The table contains 12 crystals of space group P-43m together with their band gap and elastic constant C11, which were calculated with r2SCAN+rVV10 in VASP 6.6.1.

| crystal | band gap (eV) | C11 (GPa) |
|---|---|---|
| Si5C3 | 0.0 | 303 |
| Ta4GeC3 | 0.0 | 266 |
| GaIn3N4 | 0.3 | 204 |
| Ti4GeC3 | 0.0 | 168 |
| Si5Ge3 | 0.7 | 155 |
| In4AsN3 | 0.0 | 143 |
| SiGe7 | 0.5 | 136 |
| GaIn3P4 | 1.3 | 110 |
| In4AsP3 | 0.8 | 95 |
| GaIn3As4 | 0.2 | 92 |
| Au4BrN | 1.2 | 79 |
| H4BrN | 4.8 | 44 |

Going down the group in the series GaIn3N4 0.3 eV, GaIn3P4 1.3 eV, GaIn3As4 0.2 eV, the band gap neither rose nor fell all the way. When the crystals were compared, those with a higher elastic constant C11 mostly had a smaller band gap. The trend was broken by GaIn3N4 and In4AsN3: although the elastic constant C11 of GaIn3N4 (204 GPa) was higher than that of In4AsN3 (143 GPa), its band gap (0.3 eV) was larger than that of In4AsN3 (0.0 eV).